Calculated band gap and elastic constant C44 of crystals with the cubic perovskite structure that contain oxygen

Using the unnamed code with r2SCAN, we computed band gap and elastic constant C44 for 13 crystals with the cubic perovskite structure that contain oxygen. The values follow.

| crystal | band gap (eV) | C44 (GPa) |
|---|---|---|
| CaSiO3 | 4.89 | 228.6 |
| CaGeO3 | 1.71 | 150.4 |
| BaTiO3 | 2.17 | 132.9 |
| SrTiO3 | 2.26 | 122.1 |
| PbTiO3 | 1.92 | 108.6 |
| CaTiO3 | 2.32 | 106.4 |
| SnPbO3 | 2.22 | 87.9 |
| TiGeO3 | 2.41 | 82.5 |
| TiInO3 | 0.00 | 69.0 |
| HgReO3 | 0.00 | 67.2 |
| SrNbO3 | 0.00 | 66.7 |
| CaRuO3 | 0.00 | 56.0 |
| CaNbO3 | 0.00 | 41.2 |

A larger band gap mostly goes with a higher elastic constant C44. An exception: TiGeO3 has the larger band gap (2.41 eV against 1.71 eV for CaGeO3) but a lower elastic constant C44 (82.5 GPa against 150.4 GPa). In the series CaTiO3 2.32 eV, SrTiO3 2.26 eV, BaTiO3 2.17 eV, the band gap decreases with each step down the group.